Computed values of transverse speed of sound, mean nearest-neighbour distance and density in crystals of space group P4mm that contain tungsten

The workflow computed transverse speed of sound, mean nearest-neighbour distance and density for 11 crystals of space group P4mm that contain tungsten. It used PET-OMat-S as the method and UPET 0.3.1 as the program. The results are collected in the following table. The column for mean atomic mass does not come from the calculations. It is derived from the formula of each crystal.

```
crystal    transverse speed of sound (km/s)  mean atomic mass (u)  mean nearest-neighbour distance (Å)  density (g/cm³)
TiCuRuW                                2.66                    99                                 2.61            11.41
WMoP2O10                               3.75                    36                                 1.64             4.92
AlRhRuW                                3.16                   104                                 2.62            12.07
Ti2TaWN2                               2.91                    81                                 2.19            10.79
Hf2TaWN2                               2.36                   125                                 2.25            14.61
AlNiCuW                                2.80                    83                                 2.53            10.64
Zr2TaWN2                               2.27                    96                                 2.24            10.82
WMoSi2Ge2                              3.90                    80                                 2.64             9.19
NbWSi3Ge                               3.95                    72                                 2.65             8.20
NbReW2                                 2.80                   162                                 2.76            16.40
Nb2CrWN2                               3.68                    75                                 2.13            10.33
```

Sorting by transverse speed of sound gives a rough picture of the density. Crystals with a higher transverse speed of sound mostly have a lower density. NbReW2 and Zr2TaWN2 are an example of an exception. Although the transverse speed of sound of NbReW2 is higher, at 2.80 km/s against 2.27 km/s, its density is higher, at 16.40 g/cm³ against 10.82 g/cm³. A further exception concerns AlRhRuW and AlNiCuW. Of the two, AlRhRuW has the higher transverse speed of sound: 3.16 km/s compared with 2.80 km/s. Yet the density of AlRhRuW is higher than that of AlNiCuW: 12.07 g/cm³ compared with 10.64 g/cm³. The transverse speed of sound is highest for NbWSi3Ge (3.95 km/s) and lowest for Zr2TaWN2 (2.27 km/s). Along the series Ti2TaWN2 2.91 km/s, Zr2TaWN2 2.27 km/s, Hf2TaWN2 2.36 km/s, one element is replaced by a heavier member of its group. The transverse speed of sound changes direction within the series.